### Distance to the site's neighbours and change in volume per atom, iridium-doped crystals

15 iridium-doped crystals. Columns: distance to the site's neighbours and change in volume per atom. Values calculated with PBEsol, run in the unnamed code.

```
crystal     crystal structure                      defect  mean distance to neighbours (Å)  change in volume (%)
GaCo                CsCl type  Ir-doped, cell of 32 atoms                             2.53                  1.54
FeNi3              Cu3Au type  Ir-doped, cell of 32 atoms                             2.51                  1.23
AlN                  wurtzite  Ir-doped, cell of 48 atoms                             2.07                  0.82
HfO2                 P4_2/nmc  Ir-doped, cell of 24 atoms                             1.99                  0.79
Al5Rh2               P6_3/mmc  Ir-doped, cell of 28 atoms                             2.53                  0.40
ZnS                    P6_3mc  Ir-doped, cell of 48 atoms                             2.32                 -0.03
AlP               zinc blende  Ir-doped, cell of 54 atoms                             2.28                 -0.47
BaSi2                    Pnma  Ir-doped, cell of 24 atoms                             2.45                 -0.51
Au                        fcc  Ir-doped, cell of 27 atoms                             2.86                 -0.71
InGaZnO4                  R3m  Ir-doped, cell of 49 atoms                             2.06                 -0.83
SnO2                 P4_2/mnm  Ir-doped, cell of 24 atoms                             2.00                 -1.38
CdS               zinc blende  Ir-doped, cell of 32 atoms                             2.33                 -1.40
Cu2ZnSnSe4                I-4  Ir-doped, cell of 32 atoms                             2.38                 -2.13
Cu2ZnSnS4                 I-4  Ir-doped, cell of 32 atoms                             2.26                 -2.21
CdAs2                  I4_122  Ir-doped, cell of 24 atoms                             2.41                 -2.93
```

In this set, distance to the site's neighbours does not follow change in volume per atom in any clear way. The largest distance to the site's neighbours belongs to Ir-doped Au (2.86 Å) and the smallest to Ir-doped HfO2 (1.99 Å). Crystals that contain oxygen: 3, mean distance to the site's neighbours 2.02 Å. All others: mean 2.41 Å.